**Calculated maximum atomic spin moment and gap between filled and empty levels of point defects in crystals that contain zirconium**

Calculations were carried out with VASP at the r2SCAN level for 12 point defects in crystals that contain zirconium. The maximum atomic spin moment and gap between filled and empty levels obtained are listed below. The crystal structures had been relaxed beforehand with PBEsol.

| crystal | crystal structure | defect | max. spin moment of an atom (μB) | gap between filled and empty levels (eV) |
|---|---|---|---|---|
| ZrHfTi2O8 | Cmm2 | 12.5% P | 0.351 | 0.34 |
| Zr3N4 | I-43d | Zr vacancy, cell of 27 atoms | 0.410 | 0.00 |
| ZrTiSi2O8 | Pm | 12.5% N | 0.578 | 1.51 |
| ZrHfGe2O8 | I-4m2 | Sb-doped, cell of 36 atoms | 0.195 | 0.04 |
| Ba3Zr2O7 | I4/mmm | As-doped, cell of 24 atoms | 0.369 | 0.23 |
| ZrHfO4 | P-4m2 | Hf vacancy, cell of 23 atoms | 0.647 | 0.86 |
| ZrHf3O8 | Pmm2 | Y-doped, cell of 24 atoms | 0.082 | 0.00 |
| ZrO2 | P4_2/nmc | Mn-doped, cell of 24 atoms | 2.869 | 2.22 |
| ZrTi3O8 | Cm | Ti vacancy (site 3 of 3), cell of 35 atoms | 0.610 | 0.10 |
| SrZrPd2Sb2 | R3m | Zr-on-Sb antisite (3-fold site), cell of 24 atoms | 0.216 | 0.00 |
| ZrTiPb2O6 | Amm2 | 16.7% N | 0.550 | 0.00 |
| Mg2ZrO4 | Imma | La-doped, cell of 28 atoms | 0.345 | 0.00 |

Of all entries, Mn-doped ZrO2 has the largest maximum atomic spin moment and Y-doped ZrHf3O8 the smallest, with 2.869 μB and 0.082 μB respectively. A tendency is observed for the gap between filled and empty levels to be larger where the maximum atomic spin moment is larger. The Zr vacancy in Zr3N4 goes against this: its maximum atomic spin moment is larger than that of Sb-doped ZrHfGe2O8 (0.410 μB against 0.195 μB), yet its gap between filled and empty levels is smaller (0.00 eV against 0.04 eV).